The following table contains the outward shift of the neighbours, maximum shift of a host atom and defect formation energy of 11 sulfur vacancies. These values were obtained by calculation with SevenNet-l3i5, run in SevenNet.

| crystal | crystal structure | defect | mean outward shift of neighbours (Å) | max. shift of a host atom (Å) | defect formation energy (eV) |
|---|---|---|---|---|---|
| Li2CuS2 | P-4m2 | S vacancy, −1.5% biaxial strain in the (001) plane, cell of 29 atoms | 0.37 | 0.61 | 0.32 |
| NiS | R3m | S vacancy, cell of 29 atoms | 0.17 | 0.21 | 0.36 |
| CuS2 | Pa-3 | S vacancy, cell of 23 atoms | 0.02 | 0.16 | 0.72 |
| AlInCdS4 | – | S vacancy (next to 3 Cd and 1 In), sheet, cell of 27 atoms | -0.20 | 0.95 | 0.94 |
| Pb5SeS4 | R-3m | S vacancy (site 2 of 2), cell of 29 atoms | 0.08 | 0.15 | 1.68 |
| Mo3Te2S4 | – | S vacancy (site 1 of 4), sheet, cell of 26 atoms | 0.05 | 0.13 | 2.00 |
| GaMo4S8 | F-43m | S vacancy (3-fold site), cell of 25 atoms | -0.12 | 0.14 | 2.12 |
| ZnS | P6_3mc | S vacancy (site 2 of 2), cell of 31 atoms | -0.08 | 1.01 | 2.22 |
| GaCuSeS | Cc | S vacancy, +0.75% biaxial strain in the (001) plane, cell of 31 atoms | 0.04 | 0.65 | 2.51 |
| Na2ZnS2 | Ibam | S vacancy, cell of 29 atoms | -0.29 | 0.55 | 2.92 |
| CaSO4 | F-43m | S vacancy, cell of 23 atoms | -0.20 | 0.20 | 14.08 |

The highest defect formation energy in the table was that of the S vacancy in CaSO4 (14.08 eV), and the lowest was that of the S vacancy in Li2CuS2 (0.32 eV). The table showed a tendency for the outward shift of the neighbours to be smaller in crystals where the defect formation energy was higher. One exception was the S vacancy in GaCuSeS, whose defect formation energy of 2.51 eV was higher than the 0.94 eV of the S vacancy in AlInCdS4, while its outward shift of the neighbours, 0.04 Å, was larger than that of the S vacancy in AlInCdS4, -0.20 Å.

The defects considered here were neutral. Their energies were calculated for atoms exchanged with the pure elements.